**Calculated elastic constant C12, mean nearest-neighbour distance and elastic constant C11 of crystals with the half-Heusler structure**

For 15 crystals with the half-Heusler structure, the elastic constant C12, mean nearest-neighbour distance and elastic constant C11 below were calculated with PET-OMAD-S using UPET 0.3.1.

| crystal | C12 (GPa) | mean nearest-neighbour distance (Å) | C11 (GPa) |
|---|---|---|---|
| MgAgBi | 47.8 | 2.8727 | 63 |
| InCuGe | 73.2 | 2.6695 | 64 |
| InAuGe | 78.7 | 2.7704 | 66 |
| InAgAu | 83.4 | 2.7632 | 76 |
| AlAgGe | 76.0 | 2.6458 | 78 |
| InCuAu | 95.6 | 2.6749 | 86 |
| MgCuBi | 42.0 | 2.7424 | 93 |
| LiAlGe | 33.4 | 2.5790 | 110 |
| TiInAu | 95.4 | 2.7058 | 171 |
| LiCdN | 42.5 | 2.2979 | 194 |
| ZrAlAu | 97.7 | 2.7081 | 196 |
| NbRhPb | 112.1 | 2.6904 | 206 |
| ZrNiSn | 69.1 | 2.6275 | 238 |
| LiZnN | 42.0 | 2.1019 | 286 |
| LiGaC | 27.6 | 2.1384 | 326 |

The mean nearest-neighbour distance is largest for MgAgBi and smallest for LiZnN, at 2.8727 Å and 2.1019 Å. Mean nearest-neighbour distance and elastic constant C11 tend to run opposite ways: a larger mean nearest-neighbour distance mostly means a lower elastic constant C11. MgCuBi is an exception: its mean nearest-neighbour distance is larger than that of InCuGe (2.7424 Å against 2.6695 Å), yet its elastic constant C11 is higher (93 GPa against 64 GPa). The same reversal holds for ZrAlAu relative to AlAgGe: a larger mean nearest-neighbour distance (2.7081 Å against 2.6458 Å) together with a higher elastic constant C11 (196 GPa against 78 GPa). Similar mean nearest-neighbour distance does not imply similar elastic constant C11: InCuAu and NbRhPb have 2.6749 Å and 2.6904 Å but 86 GPa and 206 GPa.